# Films with (001) faces: density of states near the Fermi level, surface energy, work function and mean nearest-neighbour distance

Listed here are 7 films with (001) faces together with their density of states near the Fermi level, surface energy, work function and mean nearest-neighbour distance, each obtained from an r2SCAN calculation in the unnamed plane-wave code.

```
crystal,crystal structure,film,DOS within 0.2 eV of the Fermi level (states/eV per atom),surface energy (J/m²),work function (eV),mean nearest-neighbour distance (Å)
MgCu4P2(001),P4_2/mnm,5.6 Å,0.26,1.045,5.0,2.2915
TiSiGe(001),P2/c,6.0 Å,0.61,1.692,4.7,2.4944
BaPt4Si4(001),I4/m,6.9 Å,0.43,1.126,4.1,2.4731
AlAs(001),rock salt,7.9 Å,0.49,0.552,4.9,2.5717
Ti(001),fcc,18.3 Å,1.80,1.777,4.0,2.8456
WMoC(001),P2_12_12,6.0 Å,0.64,3.368,4.4,2.0752
Ta2C(001),Fd-3m,4.4 Å,0.59,2.441,4.0,2.1592
```

On the whole, the surface energy runs against the work function. Where the work function is larger, the surface energy is usually lower. Among the crystals that break the pattern are WMoC(001) and Ti(001), where a larger work function for WMoC(001) (4.4 eV against 4.0 eV) goes with a higher surface energy (3.368 J/m² against 1.777 J/m²).